The table lists the estimated Vickers hardness, density and volume per atom of 6 crystals that contain antimony, calculated with revPBE+D3(BJ) in CP2K.

| crystal | structure | estimated Vickers hardness (GPa) | density (g/cm³) | volume per atom (Å³) |
|---|---|---|---|---|
| B3SbP2 | Imm2 | 21.38 | 4.610 | 13.0 |
| B3SbAs2 | Imm2 | 17.82 | 5.745 | 14.6 |
| AlBSb2 | P-4m2 | 6.96 | 5.114 | 22.8 |
| AlSb | wurtzite | 4.59 | 4.338 | 28.5 |
| InAlSb2 | P-4m2 | 3.73 | 5.105 | 31.3 |
| AlIn2Sb3 | P3m1 | 3.45 | 5.304 | 32.5 |

B3SbP2 has the highest estimated Vickers hardness in the table, 21.38 GPa, and AlIn2Sb3 the lowest, 3.45 GPa. The crystal ranked first in estimated Vickers hardness is last in volume per atom, and so on through the whole table without exception. Averaged over the 3 crystals that contain boron, the estimated Vickers hardness is 15.39 GPa. Over the remaining crystals it is 3.92 GPa.